### Crystals of space group P2_1/c: band gap, volume per atom and Debye temperature

What follows is a table of band gap, volume per atom and Debye temperature for 9 crystals of space group P2_1/c, computed with PBEsol in the unnamed plane-wave code.

| crystal | band gap (eV) | volume per atom (Å³) | elastic Debye temperature (K) |
|---|---|---|---|
| GeSnO4 | 1.0 | 9.9 | 628 |
| ZrO2 | 3.6 | 11.6 | 577 |
| Ca2SiO4 | 4.8 | 13.3 | 526 |
| PdIrGe2 | 0.0 | 15.6 | 323 |
| RbCOF3 | 6.3 | 15.8 | 181 |
| ZrS2 | 0.5 | 19.9 | 365 |
| IrSnSe | 0.5 | 20.0 | 326 |
| HgP4 | 0.4 | 20.8 | 243 |
| NaSb | 0.4 | 29.1 | 154 |

In general, a larger volume per atom goes with a lower Debye temperature in this table. Against the tendency, ZrS2 and PdIrGe2 stand the other way round in Debye temperature: ZrS2 has the larger volume per atom (19.9 Å³ vs. 15.6 Å³), but a Debye temperature of 365 K, which is higher than 323 K.